## Formation energy, lattice parameter c and mean nearest-neighbour distance for a set of crystals of space group Pm that contain nitrogen

This table contains 9 crystals of space group Pm that contain nitrogen. Their formation energy, lattice parameter c and mean nearest-neighbour distance were computed with LAK in VASP 6.6.1.

```
crystal,formation energy (eV/atom),c (Å),mean nearest-neighbour distance (Å)
ScGa2BN4,-0.78,5.4529,1.780
Ti4Nb2C3N3,-1.16,7.6429,2.159
ZnGa2SnN4,-0.38,5.7356,1.982
ZnIn2SnN4,-0.14,6.0943,2.091
Ga2InBN4,-0.34,5.4917,1.788
Ti4NbRuC3N3,-0.97,7.6612,2.126
ScZnAlSnN4,-0.85,5.8732,1.998
AlGa2BN4,-0.86,5.2883,1.757
Sc2ZnSnN4,-0.96,6.0833,2.074
```

With 7.6612 Å, the lattice parameter c of Ti4NbRuC3N3 is the largest in the table. That of AlGa2BN4, 5.2883 Å, is the smallest. In most cases, the lattice parameter c is larger where the mean nearest-neighbour distance is larger.

An exception is formed by Ti4Nb2C3N3 and Ti4NbRuC3N3: Ti4Nb2C3N3 has the larger mean nearest-neighbour distance (2.159 Å against 2.126 Å), yet its lattice parameter c is smaller (7.6429 Å against 7.6612 Å). For the 4 crystals that contain gallium, the mean lattice parameter c amounts to 5.4921 Å. For all others it is 6.6710 Å.